Data on density of states near the Fermi level and mean nearest-neighbour distance for films with (110) faces

Calculations with PBEsol in VASP give the density of states near the Fermi level and mean nearest-neighbour distance of 9 films with (110) faces, collected in the table.

```
crystal          crystal structure                     film  DOS within 0.2 eV of the Fermi level (states/eV per atom)  mean nearest-neighbour distance (Å)
NiMoSi(110)           half-Heusler                    9.8 Å                                                       1.18                                 2.36
YHg(110)                 CsCl type                   15.6 Å                                                       1.16                                 3.14
Fe2CoAu(110)                  Pmmm                    8.5 Å                                                       0.97                                 2.46
Hf3TaAl4(110)                    –  12 Å, Ta at the surface                                                       0.69                                 2.71
FeSi(110)                CsCl type                    9.7 Å                                                       0.58                                 2.33
Ta4SeS(110)                   P4mm                    9.4 Å                                                       0.57                                 2.57
AlNi(110)                CsCl type                   10.1 Å                                                       0.49                                 2.44
Ni2IrRuSi4(110)                  –   8 Å, Ir at the surface                                                       0.49                                 2.44
LiHg(110)                CsCl type                    6.9 Å                                                       0.34                                 2.80
```

NiMoSi(110) has the highest density of states near the Fermi level in the table at 1.18 states/eV per atom, while LiHg(110) has the lowest at 0.34 states/eV per atom. The density of states near the Fermi level varies without a discernible dependence on the mean nearest-neighbour distance. With similar mean nearest-neighbour distances of 2.46 Å and 2.44 Å, Fe2CoAu(110) and AlNi(110) still differ markedly in density of states near the Fermi level: 0.97 states/eV per atom against 0.49 states/eV per atom.